Minimum direct gap, electron affinity and ionisation energy of films that contain sulfur

GPAW 26.7.0 calculations with PBEsol+D3 gave the minimum direct gap, electron affinity and ionisation energy of the 6 films that contain sulfur in the table. Structures were relaxed beforehand with r2SCAN.

| crystal | crystal structure | film | minimum direct gap (eV) | electron affinity (eV) | ionisation energy (eV) |
|---|---|---|---|---|---|
| ZnHgTeS(11-20) | P3m1 | 8.6 Å | 1.209 | 4.37 | 5.6 |
| BaCSNCl(010) | P2_1/m | 9.3 Å | 4.055 | 1.72 | 5.7 |
| MgBeHgS3(11-20) | P3m1 | 7.7 Å | 1.943 | 3.91 | 5.8 |
| Cd5SeS4(100) | Imm2 | 6.2 Å | 1.711 | 4.17 | 5.9 |
| GaInS3(11-20) | R3c | 6.4 Å | 1.123 | 4.95 | 6.1 |
| BeS(10-10) | wurtzite | 11.8 Å | 4.979 | 1.54 | 6.3 |

Sorting the table by electron affinity sorts it by minimum direct gap in reverse, without a single exception. The minimum direct gap ranges from 1.123 eV for GaInS3(11-20) to 4.979 eV for BeS(10-10).